### Crystals of space group C2/m compared by density, formation energy and mean nearest-neighbour distance

The density, formation energy and mean nearest-neighbour distance of 17 crystals of space group C2/m were calculated with rev-vdW-DF2 in VASP and are gathered in the table that follows. Unlike the other columns, the mean atomic mass comes from the formula alone and not from the calculations.

```
crystal      density (g/cm³)  formation energy (eV/atom)  mean atomic mass (u)  mean nearest-neighbour distance (Å)
KGaBr2Cl2              3.470                       −1.37                    57                                 2.58
CdPbO2                 9.029                       −1.16                    88                                 2.25
Ca2Si2Te3S3            4.165                       −0.83                    62                                 2.54
WSeS                   8.419                       −0.76                    98                                 2.46
Zr2Sn3Se10             5.632                       −0.73                    89                                 2.70
ZrSn2Se6               5.677                       −0.64                    89                                 2.72
TaPt2S6                7.314                       −0.63                    85                                 2.42
FeNi2Br6               5.094                       −0.60                    73                                 2.55
GaBN2                  3.943                       −0.52                    27                                 1.55
PtWS4                  7.438                       −0.43                    85                                 2.41
NiPS3                  3.410                       −0.35                    37                                 2.12
B3SbN2                 4.405                       −0.33                    30                                 1.63
MoN                    7.867                       −0.31                    55                                 2.08
Bi6Te3Se4S2            7.377                       −0.31                   134                                 2.90
Cd2Si2Te3S3            5.327                       −0.22                    76                                 2.50
HgZnTe2                6.924                       −0.13                   130                                 2.77
FeC2S2N2               2.531                        0.14                    25                                 1.42
```

On the whole, the mean atomic mass follows the density. Where the density is higher, the mean atomic mass is usually higher too. Among the crystals that break the pattern are MoN and Zr2Sn3Se10, where a higher density for MoN (7.867 g/cm³ against 5.632 g/cm³) goes with a lower mean atomic mass (55 u against 89 u). The lower density of Zr2Sn3Se10 follows from its atoms taking up more room than those of MoN, 26.11 Å³ against 11.61 Å³ per atom, which outweighs their greater mass. The same pattern is broken again by CdPbO2 and Bi6Te3Se4S2. Here CdPbO2 shows the higher density (9.029 g/cm³, while Bi6Te3Se4S2 has 7.377 g/cm³), and still the mean atomic mass of CdPbO2, 88 u, is lower than the 134 u of Bi6Te3Se4S2. Although the atoms of Bi6Te3Se4S2 are heavier, it is the less dense of the two because they take up more room, with a volume per atom of 30.26 Å³ against 16.17 Å³ for CdPbO2. The crystals PtWS4 and Bi6Te3Se4S2 have nearly the same density, 7.438 g/cm³ and 7.377 g/cm³, but their mean atomic mass differs clearly, at 85 u and 134 u. At 9.029 g/cm³, the density of CdPbO2 is the highest listed, whereas that of FeC2S2N2, at 2.531 g/cm³, is the lowest.